Below are 15 crystals of space group R-3m. For each, the Young's modulus and volume per atom were calculated. The calculations used PBEsol in VASP.

| crystal | Young's modulus (GPa) | volume per atom (Å³) |
|---|---|---|
| ZrV2B6 | 528 | 8.563 |
| Sc2TiB6 | 503 | 9.331 |
| Hf3Ge3N8 | 299 | 11.602 |
| KCoO2 | 214 | 10.862 |
| TiNiSi4 | 204 | 14.449 |
| Zr3Sn3N8 | 200 | 13.386 |
| AgPt | 178 | 15.587 |
| YOF | 176 | 12.887 |
| AuIrSe2 | 80 | 21.925 |
| AlGa3H12 | 68 | 12.023 |
| NaPt2S3 | 45 | 20.315 |
| NaInTe2 | 45 | 29.663 |
| Ca2SbI | 40 | 33.430 |
| BaPbH6 | 32 | 13.163 |
| K4BrCl3 | 24 | 31.608 |

In most pairs of crystals, the one with the higher Young's modulus has the smaller volume per atom. AuIrSe2 and BaPbH6 break the tendency. With 80 GPa, the Young's modulus of AuIrSe2 is higher than the 32 GPa of BaPbH6. Its volume per atom, 21.925 Å³, is larger than the 13.163 Å³ of BaPbH6. Another counterexample is TiNiSi4 compared with AlGa3H12. TiNiSi4 has the higher Young's modulus (204 GPa vs. 68 GPa). Its volume per atom is larger (14.449 Å³ vs. 12.023 Å³). The Young's modulus ranges from 24 GPa for K4BrCl3 to 528 GPa for ZrV2B6.